Computed band gaps of crystals that contain magnesium

For 10 crystals that contain magnesium, the table gives the band gaps calculated with PW91 in FLEUR MaX-R8.1. All calculations start from structures relaxed with PBEsol. The column for mean atomic mass is derived from the formula alone.

<table>
<tr><th>crystal</th><th>band gap (eV)</th><th>mean atomic mass (u)</th></tr>
<tr><td>MgF2 (rutile)</td><td>7.10</td><td>21</td></tr>
<tr><td>Na2MgSn (P6_3/mmc)</td><td>0.00</td><td>47</td></tr>
<tr><td>Mg4CuSe5 (I4/mmm)</td><td>0.00</td><td>56</td></tr>
<tr><td>MgZnPbS3 (P3m1)</td><td>0.71</td><td>66</td></tr>
<tr><td>Ba4Mg2P3Cl3 (C2/m)</td><td>0.18</td><td>66</td></tr>
<tr><td>MgRu2 (cubic Laves)</td><td>0.00</td><td>75</td></tr>
<tr><td>CsMgBr3 (P6_3/mmc)</td><td>4.25</td><td>79</td></tr>
<tr><td>BaMg2Sb2 (P-3m1)</td><td>0.89</td><td>86</td></tr>
<tr><td>Mg2AgPt (P4/mmm)</td><td>0.00</td><td>88</td></tr>
<tr><td>MgCuBi (half-Heusler)</td><td>0.00</td><td>99</td></tr>
</table>

Band gap shows no clear dependence on mean atomic mass here.